### Results for crystals that contain selenium: band gap, density and mean nearest-neighbour distance

The values below are band gap, density and mean nearest-neighbour distance of 16 crystals that contain selenium, computed with SCAN as implemented in VASP 6.6.1. Unlike the other columns, the mean atomic mass comes directly from the formula, not from the calculations.

| crystal | structure | mean atomic mass (u) | band gap (eV) | density (g/cm³) | mean nearest-neighbour distance (Å) |
|---|---|---|---|---|---|
| Rb2Se | antifluorite | 83 | 2.15 | 3.21 | 3.476 |
| Pb3Te2Se | C2/m | 159 | 0.76 | 8.14 | 3.138 |
| Ca2TeSe | P4/mmm | 72 | 2.15 | 4.04 | 3.088 |
| CaSe | rock salt | 60 | 2.52 | 3.79 | 2.967 |
| GaInSe2 | P4/mmm | 86 | 0.00 | 6.19 | 2.835 |
| Ge2TeSe | R3m | 88 | 0.59 | 5.91 | 2.753 |
| Tl3AsSe3 | R3m | 132 | 0.98 | 7.35 | 2.717 |
| Zn2Cd2Te3Se | R3m | 102 | 0.87 | 5.69 | 2.617 |
| Cd4Se3S | P-43m | 90 | 1.03 | 5.36 | 2.592 |
| Hg2SeS | R3m | 128 | 0.00 | 7.76 | 2.581 |
| Be2Cd2Te3Se | R3m | 88 | 1.22 | 5.45 | 2.463 |
| ZnSe | zinc blende | 72 | 1.83 | 5.34 | 2.443 |
| BaZrSeO2 | P4/mmm | 68 | 2.11 | 5.72 | 2.431 |
| ZrGeSn2Se4S4 | C2 | 70 | 1.68 | 3.93 | 2.378 |
| SiSe2 | P3_221 | 62 | 2.02 | 4.04 | 2.295 |
| Be2SeS | P-4m2 | 32 | 2.97 | 3.41 | 2.150 |

The highest density in the table belongs to Pb3Te2Se (8.14 g/cm³), the lowest to Rb2Se (3.21 g/cm³). Most crystals with a higher density show a smaller band gap, although the pattern is not strict. Against this tendency, BaZrSeO2 combines a higher density than Cd4Se3S (5.72 g/cm³ against 5.36 g/cm³) with a band gap that is larger (2.11 eV against 1.03 eV). A further exception is Pb3Te2Se, which has a higher density than GaInSe2 (8.14 g/cm³ against 6.19 g/cm³) but a larger band gap (0.76 eV against 0.00 eV).